Density of states near the Fermi level and Fermi velocity of crystals that contain aluminium

The table lists density of states near the Fermi level and Fermi velocity for 13 crystals that contain aluminium, calculated with RPBE in GPAW 26.7.0. All geometries come from an earlier relaxation with PBEsol.

```
crystal,DOS within 0.2 eV of the Fermi level (states/eV per atom),mean Fermi velocity (×10⁵ m/s)
AlCu2Ag (F-43m),0.264,12.410
AlAg3 (Cu3Au type),0.288,12.115
Al2CoPt (P4/mmm),0.311,6.491
Al2NiRu (P4/mmm),0.349,5.306
Al2PtRh (P4/mmm),0.391,5.928
Al2Pt (antifluorite),0.392,9.946
AlNi (R-3m),0.395,6.357
Al2PtIr (P4/mmm),0.395,5.401
AlCoCu2 (P4mm),0.503,3.632
CrAl2 (P6/mmm),0.707,2.567
AlFePtRh (Pmmm),0.716,3.041
Ti3Al (Cu3Au type),0.947,2.351
AlCo3 (Cu3Au type),1.491,1.680
```

AlCu2Ag has the highest Fermi velocity in the table, 12.410 ×10⁵ m/s, and AlCo3 the lowest, 1.680 ×10⁵ m/s. Where the density of states near the Fermi level is higher, the Fermi velocity is usually lower. The trend fails for AlNi against Al2NiRu. Density of states near the Fermi level: 0.395 states/eV per atom and 0.349 states/eV per atom. Fermi velocity: 6.357 ×10⁵ m/s and 5.306 ×10⁵ m/s. So AlNi has the higher density of states near the Fermi level, yet its Fermi velocity is higher. A similar density of states near the Fermi level need not mean a similar Fermi velocity. Al2Pt has 0.392 states/eV per atom and 9.946 ×10⁵ m/s, Al2PtIr has 0.395 states/eV per atom and 5.401 ×10⁵ m/s.